Calculations with PBEsol in the unnamed plane-wave code gave the lattice parameter c and bulk modulus listed here. The table holds 8 crystals of space group P2_1.

```json
[
  {"crystal": "Re2SiGe", "c (Å)": 4.8260, "bulk modulus (GPa)": 250},
  {"crystal": "SiGe", "c (Å)": 5.7905, "bulk modulus (GPa)": 69},
  {"crystal": "YTaO4", "c (Å)": 5.3370, "bulk modulus (GPa)": 166},
  {"crystal": "LaTaO4", "c (Å)": 5.4649, "bulk modulus (GPa)": 163},
  {"crystal": "Ru2TeSe3", "c (Å)": 6.0442, "bulk modulus (GPa)": 150},
  {"crystal": "ScTaO4", "c (Å)": 5.1962, "bulk modulus (GPa)": 203},
  {"crystal": "SiCO4", "c (Å)": 6.1993, "bulk modulus (GPa)": 59},
  {"crystal": "Ru2SiGe", "c (Å)": 4.7688, "bulk modulus (GPa)": 212}
]
```

Re2SiGe has the highest bulk modulus, at 250 GPa. SiCO4 has the lowest, at 59 GPa. Bulk modulus and lattice parameter c tend to move in opposite directions. Where the bulk modulus is higher, the lattice parameter c is usually smaller.

Re2SiGe and Ru2SiGe are one exception. The bulk modulus of Re2SiGe is higher (250 GPa against 212 GPa). But its lattice parameter c is larger (4.8260 Å against 4.7688 Å). The bulk modulus falls down the group in ScTaO4 203 GPa, YTaO4 166 GPa, LaTaO4 163 GPa. There is no step where it rises.